## Calculated band gap, Fermi velocity and density for crystals that contain zinc

Here are calculated band gap, Fermi velocity and density for 9 crystals that contain zinc. The calculations were done with PBEsol in VASP.

```
crystal	structure	band gap (eV)	mean Fermi velocity (×10⁵ m/s)	density (g/cm³)
ZnRe	CsCl type	0.00	5.78	15.4
ZnN	zinc blende	0.00	4.64	5.7
ZnSnSe2	R-3m	0.00	6.18	6.4
ZnPbSeS	P4/mmm	0.00	7.21	7.1
ZnGaCu	Pmmm	0.00	10.76	7.1
ZnPd	CsCl type	0.00	6.58	10.4
ZrTaZnIr	P4mm	0.00	3.50	13.0
CaZn2	P6/mmm	0.00	6.20	4.5
Zn2Au	antifluorite	0.00	11.44	10.1
```

Between Fermi velocity and density there is no clear pattern in this table. The highest density in the table belongs to ZnRe (15.4 g/cm³), the lowest to CaZn2 (4.5 g/cm³).